## Computed elastic constant C44 and shear modulus of crystals that contain hafnium

The elastic constant C44 and shear modulus of 14 crystals that contain hafnium were calculated with PET-OMat-S in UPET and are gathered in the table that follows.

| crystal | C44 (GPa) | shear modulus (GPa) |
|---|---|---|
| Hf4NbC5 (I4/mmm) | 157.80 | 175.92 |
| HfTi2CN2 (I4/mmm) | 149.26 | 167.08 |
| Zr3Hf2C5 (R-3m) | 169.30 | 161.37 |
| HfTaAl3C4 (P-6m2) | 157.43 | 141.18 |
| HfSi5SnC5 (P3m1) | 99.21 | 121.84 |
| HfMoC (P3m1) | 66.92 | 82.86 |
| HfVN2 (R3m) | 57.53 | 74.07 |
| HfNbO4 (P-4m2) | 32.59 | 69.73 |
| Hf5S4 (I4/m) | 66.02 | 55.05 |
| HfCo3 (R-3m) | 45.34 | 52.59 |
| HfC (zinc blende) | 64.00 | 47.67 |
| HfZn (CsCl type) | 74.44 | 42.03 |
| HfNbGe2 (R-3m) | 91.30 | 38.08 |
| HfAg3 (Cu3Au type) | 32.27 | 17.00 |

Sorting the table by shear modulus shows the elastic constant C44 changing in the same direction in most cases, if not in all. Compare HfVN2 with HfNbGe2. The former has the higher shear modulus, 74.07 GPa against 38.08 GPa, but its elastic constant C44 is lower, 57.53 GPa against 91.30 GPa. The highest shear modulus in the set belongs to Hf4NbC5 (175.92 GPa), and the lowest belongs to HfAg3 (17.00 GPa). Separating out the 7 crystals that contain carbon gives a mean shear modulus of 128.27 GPa for that group and 49.79 GPa for the remainder.